# Computed electron affinity and minimum direct gap of films that contain zinc

Below are 12 films that contain zinc. For each one, the table shows the electron affinity and minimum direct gap that come out of our WC calculations in GPAW. We don't relax the structures in these runs. That step uses r2SCAN, a different method, and happens first.

| crystal | crystal structure | film | electron affinity (eV) | minimum direct gap (eV) |
|---|---|---|---|---|
| MgZnO2(010) | Pmc2_1 | 16.8 Å | 3.389 | 1.66 |
| ZnCdTeSe(11-20) | R3m | 4.3 Å | 3.522 | 2.08 |
| CaZn2P2(11-20) | P-3m1 | 8.0 Å | 2.914 | 1.32 |
| MgZnSeS(11-20) | R3m | 8.1 Å | 3.638 | 2.48 |
| ZnPbS2(11-20) | R3m | 7.8 Å | 3.495 | 1.90 |
| ZnCdSe2(11-20) | R3m | 8.3 Å | 4.174 | 1.58 |
| ZnSnAs2(110) | I-42d | 8.3 Å | 4.427 | 0.78 |
| ZnHgSeS(11-20) | P3m1 | 8.1 Å | 4.468 | 1.40 |
| Zn2BeSeS2(11-20) | P3m1 | 3.7 Å | 2.781 | 3.48 |
| HgZnTe2(11-20) | R3m | 8.9 Å | 3.972 | 1.13 |
| MgZn2Te3(100) | Imm2 | 4.4 Å | 2.816 | 2.77 |
| Zn4TeSe2S(100) | I-42m | 14.2 Å | 3.953 | 0.84 |

ZnHgSeS(11-20) has the largest electron affinity in the table, 4.468 eV, and Zn2BeSeS2(11-20) has the smallest, 2.781 eV. Minimum direct gap and electron affinity tend to pull in opposite directions here: a larger minimum direct gap usually comes with a smaller electron affinity. MgZnSeS(11-20) breaks this: its minimum direct gap is 2.48 eV against 1.32 eV for CaZn2P2(11-20), so it has the larger minimum direct gap, yet its electron affinity of 3.638 eV is larger than the 2.914 eV of CaZn2P2(11-20).